For 13 crystals of three elements, the table gives the densities of states near the Fermi level as calculated with rSCAN in VASP 6.6.1. Prior to these calculations, the structures were relaxed with PBE. Mean atomic masses are obtained from the formulas alone and are not results of the calculations.

```
crystal	mean atomic mass (u)	DOS within 0.2 eV of the Fermi level (states/eV per atom)
Cd2PCl (R-3m)	72.81	0.144
AgB3P3 (Pm)	33.32	0.170
K2PdF4 (I4/mmm)	37.23	0.249
Li2CrTe2 (P-4m2)	64.22	0.374
YHF (half-Heusler)	36.30	0.398
HfCo2Si2 (I4/mmm)	70.51	0.457
WMoN2 (P-6m2)	76.95	0.549
Sn2SN (P4/mmm)	70.87	0.569
TaNbP2 (C2/m)	83.95	0.591
ScPdRu (Imma)	84.15	0.707
TiWSe2 (P-3m1)	97.41	0.708
RuGeSe4 (Cmmm)	81.60	0.749
Sc6BiSb (P-6m2)	75.06	1.272
```

The density of states near the Fermi level ranges from 0.144 states/eV per atom for Cd2PCl to 1.272 states/eV per atom for Sc6BiSb. The crystals with a higher density of states near the Fermi level mostly also have a higher mean atomic mass. One exception is YHF, whose density of states near the Fermi level (0.398 states/eV per atom) is higher than that of Cd2PCl (0.144 states/eV per atom) while its mean atomic mass (36.30 u) is lower than that of Cd2PCl (72.81 u). The 3 crystals that contain phosphorus have a mean density of states near the Fermi level of 0.302 states/eV per atom, the others one of 0.603 states/eV per atom.